Each of the 6 crystals that contain nickel in the table was calculated with MS-PBEl in VASP 6.6.1, and the rows give the resulting density, mean nearest-neighbour distance and Fermi velocity.

```
crystal   structure  density (g/cm³)  mean nearest-neighbour distance (Å)  mean Fermi velocity (×10⁵ m/s)
Ni3Ge    Cu3Au type            9.400                                 2.50                             1.6
Ni3Si    Cu3Au type            8.166                                 2.45                             1.6
InNi3        I4/mmm            9.595                                 2.58                             1.8
CoNiSe2        R-3m            6.282                                 2.30                             2.2
CoNiO2         R-3m            6.455                                 1.85                             4.0
AlNi      CsCl type            5.997                                 2.49                             7.0
```

In the density column, the top value is found for InNi3 and the bottom value for AlNi, 9.595 g/cm³ and 5.997 g/cm³ respectively. As a rule, where the density is higher, the Fermi velocity is lower. The tendency does not hold for InNi3 compared with Ni3Si. With 9.595 g/cm³ its density is higher than the 8.166 g/cm³ of Ni3Si, while its Fermi velocity of 1.8 ×10⁵ m/s is higher than 1.6 ×10⁵ m/s.